Below are 11 crystals of space group F-43m with their density, elastic constant C44 and elastic constant C11. All values were calculated in MACE at the MACE-MPA-0 level.

| crystal | density (g/cm³) | C44 (GPa) | C11 (GPa) |
|---|---|---|---|
| ScNbIr6B | 16.71 | 134.32 | 482.30 |
| TaRuWMo | 14.68 | 96.05 | 416.81 |
| CoAuPtSn | 14.07 | 21.43 | 108.67 |
| YTaZnRe | 12.15 | 47.65 | 192.02 |
| Ag2PtSn | 12.03 | 38.77 | 103.03 |
| TaCo4Mo | 11.44 | 76.46 | 313.39 |
| MnGaFePt | 11.32 | 106.18 | 191.26 |
| LiCdPtSn | 10.05 | 42.32 | 93.51 |
| CrCoRuSi | 8.18 | 101.60 | 255.04 |
| YZnAlPd | 6.48 | 3.56 | 117.86 |
| SiGeO4 | 2.38 | 64.23 | 158.29 |

ScNbIr6B has the highest elastic constant C44, at 134.32 GPa. YZnAlPd has the lowest, at 3.56 GPa. There is a general tendency here for a higher elastic constant C11 to go with a higher elastic constant C44. TaCo4Mo goes against this: its elastic constant C11 is higher than that of MnGaFePt (313.39 GPa against 191.26 GPa), yet its elastic constant C44 of 76.46 GPa is lower than the 106.18 GPa of MnGaFePt. A further case: elastic constant C11 is 117.86 GPa for YZnAlPd and 93.51 GPa for LiCdPtSn, so YZnAlPd has the higher elastic constant C11. Even so, the elastic constant C44 of YZnAlPd (3.56 GPa) is lower than that of LiCdPtSn (42.32 GPa). Split by whether they contain tin: 3 crystals do, with a mean elastic constant C44 of 34.17 GPa, and the rest average 78.76 GPa. Whether every crystal here can be made is not something these calculations show. Some are purely on paper.